The maximum atomic spin moment and gap between filled and empty levels of point defects in crystals that contain rubidium from calculation

Calculations with VASP at the PBE level supply the maximum atomic spin moment and gap between filled and empty levels of the 7 point defects in crystals that contain rubidium assembled in the table. Structural relaxation preceded the calculations and was performed with PBEsol.

| crystal | crystal structure | defect | max. spin moment of an atom (μB) | gap between filled and empty levels (eV) |
|---|---|---|---|---|
| Rb2ICl | P4/mmm | Te-doped, cell of 32 atoms | 0.4 | 0.7 |
| RbBF4 | Cmcm | F vacancy (site 2 of 2), cell of 35 atoms | 0.3 | 1.6 |
| Rb2GeS3 | C2/m | 16.7% Br | 0.2 | 0.1 |
| Rb2GeSe3 | C2/m | 5.56% I | 0.2 | 0.2 |
| RbMgF3 | P6_3/mmc | Rb vacancy (site 1 of 2), cell of 29 atoms | 0.2 | 0.0 |
| Rb3As5O9 | P31m | Rb vacancy, cell of 33 atoms | 0.1 | 0.0 |
| RbH | rock salt | Rb vacancy, cell of 31 atoms | 0.0 | 0.0 |

The data suggest that the maximum atomic spin moment is generally larger in crystals whose gap between filled and empty levels is larger. A counterexample is provided by the F vacancy in RbBF4, whose gap between filled and empty levels is larger than that of Te-doped Rb2ICl (1.6 eV against 0.7 eV) while its maximum atomic spin moment is smaller (0.3 μB against 0.4 μB).